# Calculated effective electron mass and band gap of crystals of four elements

For 7 crystals of four elements, the effective electron mass and band gap given in the table were obtained from revPBE+D3(BJ) calculations performed with Quantum ESPRESSO 7.5. All calculations were carried out on structures that had been relaxed beforehand using PBE. The mean atomic mass requires no calculation, as it is fixed by the chemical formula.

| crystal | mean atomic mass (u) | electron mass (mₑ) | band gap (eV) |
|---|---|---|---|
| NaPSeS (R3m) | 41.25 | 0.19 | 0.668 |
| Zn4CdSe4S (R3m) | 72.19 | 0.10 | 0.848 |
| NaAsSeS (R3m) | 52.24 | 0.18 | 0.978 |
| AlInCdO4 (R3m) | 45.46 | 0.22 | 1.027 |
| NaBiSeS (R3m) | 85.75 | 0.21 | 1.358 |
| MgIn4CdO8 (F-43m) | 51.71 | 0.21 | 1.468 |
| KNaZn2F6 (Fm-3m) | 30.68 | 0.46 | 3.691 |

- Of all entries, KNaZn2F6 shows the largest band gap, 3.691 eV, and NaPSeS the smallest, 0.668 eV.
- In general, a larger band gap goes along with a larger effective electron mass in this set.
- For MgIn4CdO8 and AlInCdO4 the tendency does not hold. With 1.468 eV, the band gap of MgIn4CdO8 is larger than the 1.027 eV of AlInCdO4, yet its effective electron mass, 0.21 mₑ, is smaller than 0.22 mₑ.
- The 4 crystals that contain sulfur have a mean band gap of 0.963 eV, while the remaining ones average 2.062 eV.